## Computed mean nearest-neighbour distance and formation energy for a set of crystals of space group Amm2 that contain selenium

For 13 crystals of space group Amm2 that contain selenium, the mean nearest-neighbour distance and formation energy were calculated with MACE-MPA-0. The program used was MACE 0.3.16. The table below shows the results. Unlike the other columns, the mean atomic mass is fixed by the formula and needs no calculation.

```
crystal      mean nearest-neighbour distance (Å)  formation energy (eV/atom)  mean atomic mass (u)
InSb3Se2O4                                2.3790                      -1.031                    70
InAs3Se2O4                                2.2392                      -0.761                    56
ZnCd3SeS3                                 2.4840                      -0.671                    72
NaLaTi2Se6                                2.5733                      -1.184                    73
Ga4TeSeS2                                 2.5571                      -0.400                    69
Cd2TeSe                                   2.7676                      -0.412                   108
AlAgSe2                                   2.4667                      -0.492                    73
CaZn3Se4                                  2.5255                      -0.895                    69
Sr2Zr2TeSe5                               2.8238                      -1.417                    88
Sc3InSe2O4                                2.2823                      -2.493                    47
Sc3BiSe2O4                                2.3132                      -2.479                    57
NaLaHf2Se6                                2.6822                      -1.312                    99
InBi3Se2O4                                2.4683                      -1.080                    96
```

As a rule of thumb for this table, the higher the mean atomic mass, the larger the mean nearest-neighbour distance. Not every pair of crystals follows it. The tendency does not hold for AlAgSe2 and Ga4TeSeS2. For AlAgSe2, the mean atomic mass is 73 u and the mean nearest-neighbour distance is 2.4667 Å. For Ga4TeSeS2, they are 69 u and 2.5571 Å. So AlAgSe2 has the higher mean atomic mass but the smaller mean nearest-neighbour distance.